Transverse speed of sound, longitudinal speed of sound and volume per atom of crystals that contain hafnium

Below are transverse speed of sound, longitudinal speed of sound and volume per atom of 9 crystals that contain hafnium, calculated with PET-OMat-S using UPET 0.3.1.

| crystal | transverse speed of sound (km/s) | longitudinal speed of sound (km/s) | volume per atom (Å³) |
|---|---|---|---|
| HfTi3C4 (C2/m) | 4.7 | 7.954 | 10.83 |
| Hf6TaC4N3 (R3m) | 3.5 | 5.942 | 12.03 |
| Hf2SiC3 (Cm) | 3.3 | 5.812 | 12.24 |
| Hf4NbN5 (Immm) | 3.1 | 5.812 | 11.53 |
| Hf5NbB4 (P4/m) | 2.7 | 4.878 | 14.32 |
| Hf8AlGe3 (P422) | 2.6 | 4.477 | 19.62 |
| Zr3Hf3AlSn (R3) | 2.2 | 4.139 | 21.51 |
| ScHf2V (Pmm2) | 1.5 | 3.413 | 20.63 |
| HfSe2 (I-42d) | 1.0 | 1.647 | 35.29 |

As a rule, the entries with a larger volume per atom are those with a lower longitudinal speed of sound. The trend does not hold for Hf6TaC4N3 and Hf4NbN5. Although the volume per atom of Hf6TaC4N3 is larger (12.03 Å³ versus 11.53 Å³), its longitudinal speed of sound is higher (5.942 km/s versus 5.812 km/s). Volume per atom ranges from 10.83 Å³ for HfTi3C4 up to 35.29 Å³ for HfSe2.